For 10 single layers, the in-plane Young's modulus and mean nearest-neighbour distance below were calculated with SevenNet-l3i5 in SevenNet 0.13.0.

| crystal | in-plane Young's modulus (N/m) | mean nearest-neighbour distance (Å) |
|---|---|---|
| MoTe2 | 42 | 2.738 |
| GaIn5Se6 | 41 | 2.627 |
| NiBrCl | 41 | 2.456 |
| TiS2 | 65 | 2.429 |
| TiCrCl6 | 24 | 2.381 |
| Ge | 34 | 2.370 |
| VCrCl6 | 27 | 2.363 |
| CrCl3 | 36 | 2.361 |
| Si | 76 | 2.260 |
| P | 40 | 2.228 |

There is no evident relation between mean nearest-neighbour distance and in-plane Young's modulus in these data. MoTe2 has the largest mean nearest-neighbour distance in the table (2.738 Å), and P has the smallest (2.228 Å).